### Formation energy, maximum zone-centre phonon frequency without LO shift, elastic constant C11 and volume per atom across a set of crystals of space group P-43m

What follows is a table of 10 crystals of space group P-43m together with their formation energy, maximum zone-centre phonon frequency without LO shift, elastic constant C11 and volume per atom. The values are not measured but calculated, using PET-OMat-S as implemented in UPET.

```
crystal    formation energy (eV/atom)  max. phonon at Γ, no LO shift (cm⁻¹)  C11 (GPa)  volume per atom (Å³)
Ba4GeBr4                      -1.5787                                120.44       25.6                 48.66
Ca4GeBr4                      -1.4221                                211.50       40.4                 36.25
Si3Sn5                         0.1454                                317.01       75.4                 30.04
Na2Cd3Se4                     -0.7340                                249.39       46.8                 29.41
Mg3Cu3P4                      -0.1918                                351.47      107.3                 18.02
Nb4GeC3                        0.1734                                600.93      185.2                 16.58
GaIn3N4                       -0.0722                                568.75      181.1                 14.91
Mn4SnN4                       -0.0913                                610.40      183.7                 13.20
Cu4SnN4                        0.6991                                571.68      211.9                 12.15
Si3SnC4                        0.0834                                785.44      323.1                 11.79
```

A tendency can be seen between the two properties, in that a higher maximum zone-centre phonon frequency without LO shift usually comes with a higher elastic constant C11. Compare Mn4SnN4 and Cu4SnN4. Although the maximum zone-centre phonon frequency without LO shift of Mn4SnN4 is higher (610.40 cm⁻¹ against 571.68 cm⁻¹), its elastic constant C11 (183.7 GPa) is lower than the 211.9 GPa of Cu4SnN4. A mean maximum zone-centre phonon frequency without LO shift of 571.13 cm⁻¹ is found for the 4 crystals that contain tin, and of 350.41 cm⁻¹ for the rest.